Calculated band gaps for 19 crystals that contain chlorine are tabulated here. Method: PBEsol, program: VASP. Relaxation was done separately, with PBE, ahead of these calculations. Only the mean atomic mass is not computed here. It is derived from the formula.

| crystal | structure | mean atomic mass (u) | band gap (eV) |
|---|---|---|---|
| MgCuNCl | I-4m2 | 34.3 | 0.00 |
| RbK3Cl2F2 | Pm | 39.0 | 4.89 |
| Mn2PCl | Cm | 44.1 | 0.00 |
| Ni3Cu3P4Cl4 | Imm2 | 45.2 | 0.00 |
| K2WCl2F4 | P4/mmm | 45.4 | 0.00 |
| K2BrCl | R-3m | 48.4 | 4.33 |
| La2Mn2N3Cl3 | P-6m2 | 53.6 | 0.00 |
| Rb2WCl2F4 | P4/mmm | 55.7 | 0.00 |
| Rb2SnCl6 | Fm-3m | 55.8 | 2.47 |
| CuAgCl2 | P3m1 | 60.6 | 0.23 |
| LaCl3 | P6_3/m | 61.3 | 3.81 |
| Rb2BrCl | P4/mmm | 71.6 | 3.92 |
| Cs2SnPbCl6 | P4/mmm | 80.4 | 1.33 |
| CsTlClF2 | Imm2 | 82.1 | 2.29 |
| CuAuCl2 | P4/mmm | 82.9 | 0.16 |
| CsSrICl2 | P4mm | 83.7 | 4.31 |
| Cs2Sn2Br3Cl3 | P-4m2 | 84.9 | 0.72 |
| Tl2WCl6 | Fm-3m | 89.5 | 0.00 |
| Cs2Au2Br3Cl3 | Fmm2 | 100.6 | 0.77 |

Across these entries the mean atomic mass and the band gap vary without a clear pattern between them. With almost equal mean atomic mass, 60.6 u for CuAgCl2 and 61.3 u for LaCl3, the two still differ clearly in band gap, at 0.23 eV and 3.81 eV.